The table lists degree of spin polarisation near the Fermi level, Fermi velocity and net spin moment per atom for 6 crystals that contain silver. We compute every value with PBE, running Quantum ESPRESSO. We don't relax the structures in these runs. That step uses PBEsol, a different method, and happens first.

| crystal | structure | degree of spin polarisation (%) | mean Fermi velocity (×10⁵ m/s) | net moment per atom (μB) |
|---|---|---|---|---|
| FeAgO2 | R-3m | 91.01 | 1.16 | 0.26 |
| CrAgO2 | R-3m | 84.98 | 1.68 | 0.57 |
| Ni3Ag | Cmmm | 73.88 | 2.23 | 0.38 |
| CoAg | Cmmm | 74.90 | 3.15 | 0.87 |
| Co2NiAg | R3m | 66.05 | 3.24 | 0.99 |
| CoAg | P3m1 | 47.30 | 4.91 | 0.84 |

FeAgO2 has the highest degree of spin polarisation near the Fermi level in the table, 91.01 %, and CoAg (P3m1) has the lowest, 47.30 %. If we compare any two crystals, the one with the higher degree of spin polarisation near the Fermi level most often has the lower Fermi velocity. Compare CoAg (Cmmm) with Ni3Ag. With 74.90 % against 73.88 %, CoAg (Cmmm) has the higher degree of spin polarisation near the Fermi level, yet its Fermi velocity of 3.15 ×10⁵ m/s comes out higher than the 2.23 ×10⁵ m/s we find for Ni3Ag. Averaging the degree of spin polarisation near the Fermi level over the 3 crystals that contain cobalt gives 62.75 %. Over the remaining crystals it gives 83.29 %.